Computed minimum direct gap and electronic permittivity of crystals that contain magnesium

We run Quantum ESPRESSO with PBE on 17 crystals that contain magnesium and report their calculated minimum direct gap and electronic permittivity in the table.

| crystal | structure | minimum direct gap (eV) | electronic relative permittivity |
|---|---|---|---|
| MgZrF6 | Fm-3m | 6.79 | 2.0 |
| Mg3CdF8 | Pm-3m | 4.78 | 2.3 |
| CsMgF3 | cubic perovskite | 6.71 | 2.4 |
| CsMgCl3 | P6_3/mmc | 5.10 | 2.6 |
| MgCdC2O6 | R-3 | 4.35 | 3.1 |
| Mg3ZnO4 | P-43m | 2.67 | 3.4 |
| LiMg6GaO8 | P4/mmm | 2.93 | 3.5 |
| Mg2ZnO3 | P-3m1 | 3.05 | 3.8 |
| MgSe | wurtzite | 2.55 | 4.7 |
| MgSe | zinc blende | 2.53 | 4.7 |
| Mg2ZnCdS4 | I-42m | 2.27 | 5.0 |
| MgTe | zinc blende | 2.33 | 5.6 |
| Mg2PBr | P3m1 | 1.83 | 5.8 |
| MgZnSe2 | P3m1 | 1.55 | 5.9 |
| Mg2PI | P3m1 | 2.09 | 6.6 |
| MgSe | rock salt | 2.39 | 6.6 |
| MgBe2P2 | P-3m1 | 2.75 | 9.6 |

Where the minimum direct gap is larger, the electronic permittivity is usually lower. MgBe2P2 and Mg2ZnCdS4 run against this tendency: MgBe2P2 has the larger minimum direct gap of the two (2.75 eV against 2.27 eV), yet its electronic permittivity, 9.6, is higher than that of Mg2ZnCdS4, 5.0. At 9.6, the electronic permittivity of MgBe2P2 exceeds that of every other crystal here, and at 2.0, the electronic permittivity of MgZrF6 falls below all the rest. For the 3 crystals that contain phosphorus, the mean electronic permittivity is 7.3, while the remaining crystals average 4.0.